Using PBEsol as implemented in VASP 6.6.1, the defect formation energy, gap between filled and empty levels and maximum shift of a host atom were computed for 9 point defects in crystals that contain sulfur. The table summarizes these values.

| crystal | crystal structure | defect | defect formation energy (eV) | gap between filled and empty levels (eV) | max. shift of a host atom (Å) |
|---|---|---|---|---|---|
| CdSbS2Br | C2/m | Br vacancy, cell of 29 atoms | 2.595 | 0.00 | 0.3 |
| HfSnS4 | Imma | Sn vacancy, cell of 23 atoms | 3.727 | 0.00 | 0.9 |
| Zn6Se5S | Cm | S-on-Zn antisite (site 3 of 6), cell of 24 atoms | 3.346 | 0.60 | 0.2 |
| SnS2 | Fd-3m | S vacancy, cell of 23 atoms | 1.620 | 0.38 | 0.5 |
| Tl3SbS3 | R3m | S interstitial, cell of 29 atoms | 0.432 | 1.07 | 1.3 |
| CdHgTeS | P3m1 | Cd-on-Te antisite, +0.8% biaxial strain in the (0001) plane, cell of 36 atoms | 1.957 | 0.02 | 0.2 |
| MgZn2CdS4 | P3m1 | Mg-on-S antisite (next to 1 Mg and 3 Zn), cell of 32 atoms | 4.467 | 0.00 | 0.7 |
| MgZn3HgS5 | R3m | S vacancy (next to 3 Hg and 1 Zn), cell of 29 atoms | 0.954 | 1.66 | 0.6 |
| Rb4GeS4 | P-43m | S vacancy, cell of 35 atoms | 1.835 | 1.44 | 0.3 |

In this set, the Mg-on-S antisite in MgZn2CdS4 stands at the top in defect formation energy, with 4.467 eV, and the S interstitial in Tl3SbS3 at the bottom, with 0.432 eV. A higher defect formation energy usually goes together with a smaller gap between filled and empty levels in this table. A case that does not fit is that of the S-on-Zn antisite in Zn6Se5S and the Cd-on-Te antisite in CdHgTeS. The defect formation energy is 3.346 eV for the S-on-Zn antisite in Zn6Se5S and 1.957 eV for the Cd-on-Te antisite in CdHgTeS, and the gap between filled and empty levels is 0.60 eV and 0.02 eV, so the crystal with the higher defect formation energy here has the larger gap between filled and empty levels.

Each defect is taken to be neutral, and its energy is computed for atoms exchanged with the pure elements.